## Net spin moment per atom and density of states near the Fermi level, calculated for films with (111) faces

This brief covers 12 films with (111) faces. Their net spin moment per atom and density of states near the Fermi level were calculated with PBE, run in VASP. The geometries used were relaxed with PBEsol in advance.

<table>
<tr><th>crystal</th><th>crystal structure</th><th>film</th><th>net moment per atom (μB)</th><th>DOS within 0.2 eV of the Fermi level (states/eV per atom)</th></tr>
<tr><td>Co3Mo(111)</td><td>Cu3Au type</td><td>6.1 Å</td><td>0.3</td><td>1.27</td></tr>
<tr><td>GaFe3(111)</td><td>Cu3Au type</td><td>8.3 Å</td><td>1.7</td><td>0.95</td></tr>
<tr><td>Mn2Ni3Pd3(111)</td><td>–</td><td>8 Å, Pd at the surface</td><td>1.2</td><td>1.06</td></tr>
<tr><td>MnNi3(111)</td><td>Cu3Au type</td><td>6.1 Å</td><td>1.3</td><td>1.31</td></tr>
<tr><td>Fe(111)</td><td>bcc</td><td>12.1 Å</td><td>2.3</td><td>1.19</td></tr>
<tr><td>Fe3Os3Ge2(111)</td><td>–</td><td>8 Å, Os at the surface</td><td>0.9</td><td>1.13</td></tr>
<tr><td>MnPt3(111)</td><td>Cu3Au type</td><td>6.7 Å</td><td>1.1</td><td>1.08</td></tr>
<tr><td>Fe2Co3Ni3(111)</td><td>–</td><td>8 Å, Co at the surface</td><td>1.6</td><td>0.98</td></tr>
<tr><td>AlFe3(111)</td><td>Cu3Au type</td><td>4.2 Å</td><td>1.8</td><td>1.11</td></tr>
<tr><td>MnPt6Mo(111)</td><td>–</td><td>9 Å, Mo at the surface</td><td>0.6</td><td>0.79</td></tr>
<tr><td>CuRu3(111)</td><td>Cu3Au type</td><td>8.6 Å</td><td>0.3</td><td>1.50</td></tr>
<tr><td>Fe3Ni3Ge2(111)</td><td>–</td><td>8 Å, Ni at the surface</td><td>0.9</td><td>1.07</td></tr>
</table>

Sorting by density of states near the Fermi level does not bring the net spin moment per atom into any clear order. The density of states near the Fermi level is almost equal for Fe3Os3Ge2(111) and AlFe3(111), at 1.13 states/eV per atom and 1.11 states/eV per atom, yet their net spin moment per atom differs clearly, 0.9 μB against 1.8 μB.